**Mean nearest-neighbour distance and Young's modulus of crystals that contain palladium**

SevenNet was used with SevenNet-0 for all entries. The table holds mean nearest-neighbour distance and Young's modulus. It covers 16 crystals that contain palladium.

```json
[
  {"crystal": "In2CuAg4Pd", "structure": "Pmm2", "mean nearest-neighbour distance (Å)": 2.8547, "Young's modulus (GPa)": 46.04},
  {"crystal": "Au5PdSn6", "structure": "P-3m1", "mean nearest-neighbour distance (Å)": 2.8447, "Young's modulus (GPa)": 25.40},
  {"crystal": "NiPd", "structure": "Pmmn", "mean nearest-neighbour distance (Å)": 2.5242, "Young's modulus (GPa)": 129.00},
  {"crystal": "Co5Pd", "structure": "R32", "mean nearest-neighbour distance (Å)": 2.4955, "Young's modulus (GPa)": 132.08},
  {"crystal": "AlAuPd6", "structure": "P4/mmm", "mean nearest-neighbour distance (Å)": 2.7528, "Young's modulus (GPa)": 88.97},
  {"crystal": "NaAgPdH4", "structure": "I-4m2", "mean nearest-neighbour distance (Å)": 1.8512, "Young's modulus (GPa)": 48.43},
  {"crystal": "PdRuGe2", "structure": "P2_1", "mean nearest-neighbour distance (Å)": 2.4908, "Young's modulus (GPa)": 49.49},
  {"crystal": "Co3Pd2", "structure": "C2/m", "mean nearest-neighbour distance (Å)": 2.5172, "Young's modulus (GPa)": 108.31},
  {"crystal": "Co2Pd2Si3Ge", "structure": "Pm", "mean nearest-neighbour distance (Å)": 2.3325, "Young's modulus (GPa)": 125.26},
  {"crystal": "ZnPd3O4", "structure": "Pm-3n", "mean nearest-neighbour distance (Å)": 2.0943, "Young's modulus (GPa)": 46.69},
  {"crystal": "Pd6Si2Ge", "structure": "P-62c", "mean nearest-neighbour distance (Å)": 2.4859, "Young's modulus (GPa)": 72.40},
  {"crystal": "Ni2PdPt", "structure": "I4/mmm", "mean nearest-neighbour distance (Å)": 2.6278, "Young's modulus (GPa)": 159.61},
  {"crystal": "LiCuPd", "structure": "Imma", "mean nearest-neighbour distance (Å)": 2.6048, "Young's modulus (GPa)": 82.77},
  {"crystal": "PdPt3Ge4", "structure": "Pm", "mean nearest-neighbour distance (Å)": 2.5305, "Young's modulus (GPa)": 48.01},
  {"crystal": "Ni3PdSi8", "structure": "Cmmm", "mean nearest-neighbour distance (Å)": 2.3534, "Young's modulus (GPa)": 37.88},
  {"crystal": "Sc2PdPtBi2", "structure": "R3m", "mean nearest-neighbour distance (Å)": 2.8087, "Young's modulus (GPa)": 51.65}
]
```

In2CuAg4Pd has the largest mean nearest-neighbour distance in the table, at 2.8547 Å. NaAgPdH4 has the smallest, at 1.8512 Å. There is no clear trend between the Young's modulus and the mean nearest-neighbour distance. High and low values are mixed. NaAgPdH4 and PdPt3Ge4 are close in Young's modulus, with 48.43 GPa and 48.01 GPa. They differ clearly in mean nearest-neighbour distance. The values are 1.8512 Å and 2.5305 Å.